Calculated mean nearest-neighbour distance, formation energy and density for crystals that contain calcium

We use VASP 6.6.1 to calculate, with PBE, the mean nearest-neighbour distance, formation energy and density of 15 crystals that contain calcium. The table collects the results. The formula gives the mean atomic mass directly, independent of the calculations.

| crystal | structure | mean nearest-neighbour distance (Å) | mean atomic mass (u) | formation energy (eV/atom) | density (g/cm³) |
|---|---|---|---|---|---|
| CaZn3O4 | P-43m | 2.045 | 38 | −1.7548 | 4.6 |
| SrCa3Sc2Ru2O12 | R3 | 2.062 | 35 | −2.4812 | 4.6 |
| Ca2ZrFeO6 | Fm-3m | 2.065 | 32 | −2.5564 | 4.5 |
| SrCaPt3O8 | R3m | 2.099 | 65 | −1.3783 | 7.6 |
| CaPt3O4 | Pm-3n | 2.130 | 86 | −1.0766 | 11.4 |
| SrCaZrHfO6 | I-4 | 2.177 | 49 | −3.3341 | 6.0 |
| CaFeO2 | Pmmm | 2.274 | 32 | −1.7902 | 4.4 |
| CaNi2Ge2 | I4/mmm | 2.532 | 61 | −0.5467 | 6.0 |
| CaAg2P2 | I4/mmm | 2.604 | 64 | −0.3952 | 5.4 |
| CaPd2Ge2 | I4/mmm | 2.686 | 80 | −0.7004 | 6.8 |
| CaMg7Ge4 | P-43m | 2.804 | 42 | −0.3030 | 3.0 |
| Ca3SiS | Pm-3m | 2.836 | 36 | −0.8121 | 2.1 |
| CaAl2In2 | Imm2 | 2.851 | 65 | −0.1453 | 4.3 |
| CaLi5 | P6/mmm | 3.007 | 12 | 0.0191 | 0.8 |
| Ba3Ca2Bi3 | P-4m2 | 3.533 | 140 | −0.6319 | 5.5 |

The formation energy ranges from −3.3341 eV/atom for SrCaZrHfO6 to 0.0191 eV/atom for CaLi5. Where the formation energy is higher, the mean nearest-neighbour distance tends to be larger too.

Compare CaZn3O4 and SrCaZrHfO6. The formation energy of CaZn3O4 is higher, −1.7548 eV/atom against −3.3341 eV/atom, but its mean nearest-neighbour distance is smaller: 2.045 Å against 2.177 Å. Another exception appears when we compare CaNi2Ge2 with Ca3SiS. Although CaNi2Ge2 shows the higher formation energy (−0.5467 eV/atom against −0.8121 eV/atom for Ca3SiS), its mean nearest-neighbour distance is smaller, with 2.532 Å against 2.836 Å. Splitting the table, we find a mean formation energy of −2.0531 eV/atom among the 7 crystals that contain oxygen and −0.4394 eV/atom among the remaining ones.

Volumes from PBE tend to be slightly larger than measured volumes. The densities therefore come out slightly too low.